**Values of ionisation energy, electron affinity and minimum direct gap obtained for sheets that contain bromine**

For 14 sheets that contain bromine, the ionisation energy, electron affinity and minimum direct gap were calculated with HSE06@PBE using GPAW 26.7.0, and the results are given in the following table. The crystal structures had been relaxed with r2SCAN+D3(BJ) before these calculations were made.

```
crystal             form  ionisation energy (eV)  electron affinity (eV)  minimum direct gap (eV)
MoTe4Br         2 layers                    5.15                     3.8                     1.40
AuBr            4 layers                    5.76                     3.3                     2.51
NbSeSBr2        2 layers                    5.77                     3.9                     1.93
Nb2SeS3Br4      2 layers                    5.82                     3.7                     2.18
NbS2Br2     single layer                    5.97                     3.4                     2.58
IrBr3           2 layers                    6.50                     3.6                     2.92
Mg4I5Br3        2 layers                    7.04                     2.4                     4.69
ZrBrN       single layer                    7.05                     3.9                     3.15
ZrPbBr6         3 layers                    7.46                     3.5                     3.94
BiBr3           2 layers                    7.63                     4.0                     3.67
BiBrO           3 layers                    7.75                     4.6                     3.46
CdGeBr6     single layer                    7.75                     5.1                     2.61
CdBr2           3 layers                    7.97                     3.9                     4.08
InBr3           2 layers                    8.06                     4.1                     3.97
```

No crystal in the table exceeded Mg4I5Br3 in minimum direct gap (4.69 eV), and none fell below MoTe4Br (1.40 eV). Crystals with a higher ionisation energy tended to have a larger minimum direct gap as well. This tendency did not hold for BiBrO and Mg4I5Br3. Although BiBrO had the higher ionisation energy (7.75 eV against 7.04 eV), its minimum direct gap of 3.46 eV was smaller than the 4.69 eV of Mg4I5Br3. Although their ionisation energy was almost identical, 7.04 eV for Mg4I5Br3 and 7.05 eV for ZrBrN, the two differed clearly in minimum direct gap, with 4.69 eV against 3.15 eV. Splitting the table gave a mean minimum direct gap of 2.23 eV for the 3 crystals that contain niobium and of 3.31 eV for the others.